I ran SevenNet-0 calculations in SevenNet 0.13.0 for 15 crystals that contain lithium, and the table gives the resulting volume per atom and formation energy.

```
crystal               volume per atom (Å³)  formation energy (eV/atom)
LiC6 (P6/mmm)                          8.5                       -0.11
LiAlO2 (R3m)                           9.1                       -2.66
Li2Ta3NbIn2N8 (C222)                  11.0                       -0.65
LiNbO3 (R3c)                          11.1                       -2.51
SrLi2TaNbO7 (P4/mmm)                  12.3                       -2.74
LiAlPb2O6 (Pmm2)                      14.0                       -1.33
LiMn2S4 (spinel)                      17.1                       -0.74
Ba2LiInO4 (P4/mmm)                    18.7                       -2.06
Li3In2 (R-3m)                         19.1                       -0.29
LiLaZn4Ge4 (P4mm)                     19.6                       -0.30
KLiS2 (P6_3/mmc)                      24.1                       -0.92
Na2Li (I4/mcm)                        32.7                        0.05
LiInTe2 (R3m)                         33.3                       -0.59
Cs2LiLaBr6 (Fm-3m)                    37.5                       -1.98
LiY3TeSeS3 (P-6)                      37.6                       -1.43
```

The formation energy and the volume per atom vary largely independently of each other in these data. Of the crystals listed, Na2Li has the highest formation energy, at 0.05 eV/atom, while SrLi2TaNbO7 has the lowest, at -2.74 eV/atom.